# Crystals of three elements: minimum direct gaps

For 7 crystals of three elements, the minimum direct gaps below were calculated with DD-RSH-CAM in VASP. Structures: relaxed with HSE06+D3 before the calculations reported here. Unlike the other columns, the mean atomic mass comes from the formula, not from the calculations.

```
crystal          minimum direct gap (eV)  mean atomic mass (u)
ZnH6C2 (P2_1/c)                    7.405                    11
AsOF (Cc)                          7.783                    37
ScNbF8 (Amm2)                      9.467                    29
NbInF8 (Amm2)                      9.761                    36
MgH6C2 (P2_1/c)                    6.526                     6
HgH6C2 (P2_1/c)                    6.969                    26
Zr3SeS5 (R3)                       2.294                    57
```

The largest minimum direct gap belongs to NbInF8, at 9.761 eV, and the smallest minimum direct gap to Zr3SeS5, at 2.294 eV. No clear link between minimum direct gap and mean atomic mass appears in these data. For the 3 crystals that contain fluorine, the mean minimum direct gap is 9.004 eV. For the rest it is 5.798 eV.